We calculated volume per atom, density of states near the Fermi level, density and Fermi velocity for 10 crystals of two elements with HSE12s, using VASP 6.6.1, and put the results in the table below.

| crystal | structure | volume per atom (Å³) | DOS within 0.2 eV of the Fermi level (states/eV per atom) | density (g/cm³) | mean Fermi velocity (×10⁵ m/s) |
|---|---|---|---|---|---|
| TiSi | CsCl type | 14.67 | 0.982 | 4.298 | 3.794 |
| GaP | rock salt | 16.63 | 0.435 | 5.027 | 9.408 |
| Al2Co | antifluorite | 14.35 | 0.471 | 4.354 | 7.953 |
| HfBe2 | P6/mmm | 12.97 | 0.411 | 8.389 | 6.615 |
| TiP | rock salt | 14.98 | 0.480 | 4.371 | 7.328 |
| TiSi2 | I4/mmm | 13.87 | 0.509 | 4.151 | 6.724 |
| Al2Ir | antifluorite | 16.55 | 0.370 | 8.236 | 9.784 |
| Al2Ru | antifluorite | 16.10 | 0.338 | 5.329 | 9.565 |
| NbSi2 | I4/mmm | 14.40 | 0.243 | 5.730 | 8.549 |
| Al2Pt | antifluorite | 17.01 | 0.331 | 8.104 | 11.926 |

- The highest density of states near the Fermi level in the table belongs to TiSi, at 0.982 states/eV per atom, and the lowest to NbSi2, at 0.243 states/eV per atom.
- Density of states near the Fermi level and density mostly pull in opposite directions in this table.
- HfBe2 and NbSi2 don't follow the trend. The density of states near the Fermi level of HfBe2 is 0.411 states/eV per atom, that of NbSi2 0.243 states/eV per atom, yet HfBe2 has the higher density: 8.389 g/cm³ against 5.730 g/cm³.
- Take the 3 crystals that contain titanium: mean density of states near the Fermi level 0.657 states/eV per atom. The others: mean density of states near the Fermi level 0.371 states/eV per atom.